Crystals that contain germanium: Poisson's ratio, elastic constant C12 and elastic constant C11

For 9 crystals that contain germanium I calculated Poisson's ratio, elastic constant C12 and elastic constant C11 with PBEsol. The runs were done in SIESTA, and the results are in the table.

| crystal | structure | Poisson's ratio | C12 (GPa) | C11 (GPa) |
|---|---|---|---|---|
| CoGe | CsCl type | 0.41 | 150 | 217 |
| WSiGe | I4mm | 0.18 | 135 | 384 |
| Cu3Ge | Cu3Au type | 0.35 | 120 | 190 |
| Ge3C | P-4m2 | 0.23 | 57 | 173 |
| Ge3As4 | P-43m | 0.26 | 40 | 88 |
| MgCdGe | half-Heusler | 0.31 | 39 | 89 |
| TlAgGeF6 | F-43m | 0.43 | 31 | 64 |
| Ge2SeS | R-3m | 0.20 | 26 | 130 |
| GeS2 | I-42d | 0.22 | -1 | 39 |

As a rule, elastic constant C11 and elastic constant C12 go up together here: a higher elastic constant C11 mostly comes with a higher elastic constant C12. Ge2SeS goes against this: its elastic constant C11 is higher than that of Ge3As4 (130 GPa against 88 GPa), yet its elastic constant C12 is lower (26 GPa against 40 GPa). Of all entries, CoGe has the highest elastic constant C12, at 150 GPa. GeS2 has the lowest, at -1 GPa.